Using VASP at the PBE level, we obtain the net spin moment per atom and formation energy for 11 crystals of space group R3. The table below summarizes them. The calculations do not produce the mean atomic mass. We obtain it from the formula.

```json
[
  {"crystal": "Cr2InBiO6", "net moment per atom (μB)": 0.6, "formation energy (eV/atom)": -1.562, "mean atomic mass (u)": 52.4},
  {"crystal": "Hf2FeCuO6", "net moment per atom (μB)": 0.5, "formation energy (eV/atom)": -2.338, "mean atomic mass (u)": 57.2},
  {"crystal": "Sr3CaSc2Ru2O12", "net moment per atom (μB)": 0.3, "formation energy (eV/atom)": -2.488, "mean atomic mass (u)": 39.3},
  {"crystal": "Mn4SiGe3", "net moment per atom (μB)": 1.0, "formation energy (eV/atom)": -0.192, "mean atomic mass (u)": 58.2},
  {"crystal": "VCuGe2O6", "net moment per atom (μB)": 0.2, "formation energy (eV/atom)": -1.489, "mean atomic mass (u)": 35.6},
  {"crystal": "Mg2ZrVS6", "net moment per atom (μB)": 0.1, "formation energy (eV/atom)": -1.180, "mean atomic mass (u)": 38.3},
  {"crystal": "Fe4Si3Sn", "net moment per atom (μB)": 0.5, "formation energy (eV/atom)": -0.216, "mean atomic mass (u)": 53.3},
  {"crystal": "TiV2RuO6", "net moment per atom (μB)": 0.4, "formation energy (eV/atom)": -2.105, "mean atomic mass (u)": 34.7},
  {"crystal": "ZrTiNi2O6", "net moment per atom (μB)": 0.4, "formation energy (eV/atom)": -2.158, "mean atomic mass (u)": 35.2},
  {"crystal": "Fe4Co3", "net moment per atom (μB)": 2.1, "formation energy (eV/atom)": 0.066, "mean atomic mass (u)": 57.2},
  {"crystal": "Fe3TeO6", "net moment per atom (μB)": 0.4, "formation energy (eV/atom)": -1.068, "mean atomic mass (u)": 39.1}
]
```

As a rule, though not without exception, the crystals with the larger net spin moment per atom also show the higher mean atomic mass. One exception concerns TiV2RuO6 and Mg2ZrVS6: TiV2RuO6 has the larger net spin moment per atom, 0.4 μB compared with 0.1 μB, but its mean atomic mass, 34.7 u, is lower than the 38.3 u of Mg2ZrVS6.

Not every crystal in this set is known to be makeable, since calculations of this kind do not decide the question. Some exist only on paper.